**Calculated density of states near the Fermi level and mean nearest-neighbour distance of crystals that contain indium**

For this exercise, the density of states near the Fermi level and mean nearest-neighbour distance of 10 crystals that contain indium were calculated with PBE+D3(BJ), using CP2K, and collected in the table below. Unlike the other columns, the mean atomic mass was not calculated but taken from the chemical formula.

| crystal | structure | DOS within 0.2 eV of the Fermi level (states/eV per atom) | mean atomic mass (u) | mean nearest-neighbour distance (Å) |
|---|---|---|---|---|
| InBi | P4/nmm | 0.297 | 161.90 | 3.1645 |
| InP | NiAs type | 0.365 | 72.90 | 2.7573 |
| In4Sb3P | P3m1 | 0.057 | 106.94 | 2.7342 |
| In2Cu | CdI2 type | 0.334 | 97.73 | 2.7132 |
| In4Te3S3 | P2/m | 0.209 | 93.83 | 2.7053 |
| GaInBiP | R3m | 0.054 | 106.12 | 2.5142 |
| In3AsPN | P3m1 | 0.121 | 77.39 | 2.3887 |
| AlIn3As2N2 | Pm | 0.133 | 68.66 | 2.1952 |
| GaInAsN | P3m1 | 0.109 | 68.37 | 2.1510 |
| InBSbN | R3m | 0.126 | 65.35 | 1.8972 |

When the crystals were compared by mean nearest-neighbour distance and by mean atomic mass, a larger mean nearest-neighbour distance was mostly matched by a higher mean atomic mass. This did not hold for InP and GaInBiP. Although the mean nearest-neighbour distance was larger for InP (2.7573 Å) than for GaInBiP (2.5142 Å), the mean atomic mass of InP (72.90 u) was lower than that of GaInBiP (106.12 u). In this set, the mean nearest-neighbour distance ranged from 1.8972 Å for InBSbN to 3.1645 Å for InBi.